The values in the table were not taken from experiment but calculated with revTPSS in VASP 6.6.1: they gave the elastic constant C44 and Young's modulus of 12 elemental crystals.

| crystal | structure | C44 (GPa) | Young's modulus (GPa) |
|---|---|---|---|
| La | fcc | 22.1 | 40.66 |
| Sn | diamond | 25.1 | 52.26 |
| Ti | fcc | 66.8 | 114.17 |
| Si | diamond | 74.7 | 152.56 |
| Ta | bcc | 88.7 | 208.15 |
| Mo | bcc | 118.3 | 347.73 |
| Fe | bcc | 118.6 | 259.71 |
| Ni | fcc | 160.7 | 297.01 |
| W | bcc | 161.0 | 420.25 |
| Rh | fcc | 219.9 | 447.77 |
| Ir | fcc | 293.1 | 618.36 |
| C | diamond | 566.5 | 1120.34 |

Of all entries, C had the highest elastic constant C44 (566.5 GPa) and La the lowest elastic constant C44 (22.1 GPa). Crystals with a higher Young's modulus mostly had a higher elastic constant C44 as well, though the tendency was not strict. One exception was Mo. Its Young's modulus of 347.73 GPa was higher than the 259.71 GPa of Fe, but its elastic constant C44 of 118.3 GPa was lower than the 118.6 GPa of Fe.